Crystals of space group P2: minimum direct gaps

For 9 crystals of space group P2, the minimum direct gaps given here were calculated with HSE06, using the unnamed code. All structures used here were previously relaxed with PBEsol. No calculation enters the mean atomic mass, which is determined by the formula of each crystal.

| crystal | minimum direct gap (eV) | mean atomic mass (u) |
|---|---|---|
| TiSiO4 | 5.8 | 23.32 |
| Na6WSiO8 | 4.5 | 29.87 |
| Na6WGeO8 | 4.6 | 32.65 |
| Na6WSnO8 | 4.2 | 35.53 |
| Na6WPbO8 | 3.2 | 41.06 |
| MgTa2SiO8 | 5.3 | 45.19 |
| MgTiTa2O8 | 4.5 | 46.84 |
| MgZrTa2O8 | 5.5 | 50.45 |
| MgHfTa2O8 | 5.6 | 57.72 |

The minimum direct gap ranges from 3.2 eV for Na6WPbO8 to 5.8 eV for TiSiO4. Comparing the minimum direct gap with the mean atomic mass across the table reveals no evident trend. Averaged over the 4 crystals that contain sodium, the minimum direct gap is 4.1 eV. For the others it is 5.3 eV. For MgTiTa2O8 4.5 eV, MgZrTa2O8 5.5 eV, MgHfTa2O8 5.6 eV, which differ only by one element moving down a group of the periodic table, the minimum direct gap is larger at each successive step. The calculations do not show that every one of these crystals can be produced, and a number of them are purely hypothetical.